Each row is one of 8 crystals that contain phosphorus, with its calculated refractive index, minimum direct gap and minimum optical phonon frequency. The method was PBEsol, and the program was VASP 6.6.1.

```
crystal     structure  long-wavelength refractive index  minimum direct gap (eV)  min. optical phonon at Γ (cm⁻¹)
LiPO3            R-3c                               1.7                      4.2                           128.06
SiBPN4             R3                               1.9                      4.5                           192.03
Ba3BPO3      P6_3/mmc                               2.3                      1.7                            47.15
RbAg2PS4        I-42m                               2.5                      1.7                            27.14
Al2InP3         I-4m2                               3.0                      1.7                            83.97
YAlAsP            R3m                               3.1                      1.6                            35.26
Al2Ga2InP5       Imm2                               3.1                      1.3                            62.85
CdP2           Pna2_1                               3.2                      1.7                            55.06
```

Sort the rows by minimum direct gap, and the refractive index mostly falls. One exception is CdP2. Its minimum direct gap is larger than that of YAlAsP, 1.7 eV against 1.6 eV. Yet its refractive index is higher, 3.2 against 3.1. Of the crystals, 3 contain aluminium. Their mean minimum direct gap is 1.5 eV, against 2.8 eV for the others. SiBPN4 has the largest minimum direct gap in the table, 4.5 eV. Al2Ga2InP5 has the smallest minimum direct gap, 1.3 eV.